**Results for crystals that contain phosphorus: volume per atom and density**

I ran r2SCAN+rVV10 calculations in the unnamed code for 13 crystals that contain phosphorus, and the table gives the resulting volume per atom and density. The mean atomic mass was derived from the formula rather than from the runs.

```
crystal	structure	volume per atom (Å³)	density (g/cm³)	mean atomic mass (u)
GaBP2	P-6m2	20.536	2.880	36
YP5	P2_1/m	20.209	3.338	41
MoP2	Cmc2_1	14.661	5.961	53
Ga3AsP2	Cc	20.842	4.595	58
AlIn2P3	P3m1	23.715	4.079	58
Ga2InAsP2	Cc	22.503	4.810	65
Cd2Ge2AsP3	C2	22.856	4.885	67
GaIn2AsP2	Cc	24.332	4.962	73
InP	wurtzite	25.485	4.750	73
ZnPbP2	I-42d	23.571	5.892	84
TaP	I4_1md	15.639	11.251	106
WPI	P6_3mc	20.885	9.056	114
BiPTe2	P3m1	29.017	7.084	124
```

The lowest density belonged to GaBP2 (2.880 g/cm³) and the highest density to TaP (11.251 g/cm³). There was a general tendency for a higher density to go with a higher mean atomic mass. This did not hold for MoP2 compared with InP. With a higher density of 5.961 g/cm³ against 4.750 g/cm³, MoP2 still had a lower mean atomic mass, 53 u against 73 u. MoP2 had the lighter atoms, yet InP was less dense. The reason was the larger volume per atom of InP, 25.485 Å³ compared with 14.661 Å³, since density is the mean atomic mass divided by the volume per atom.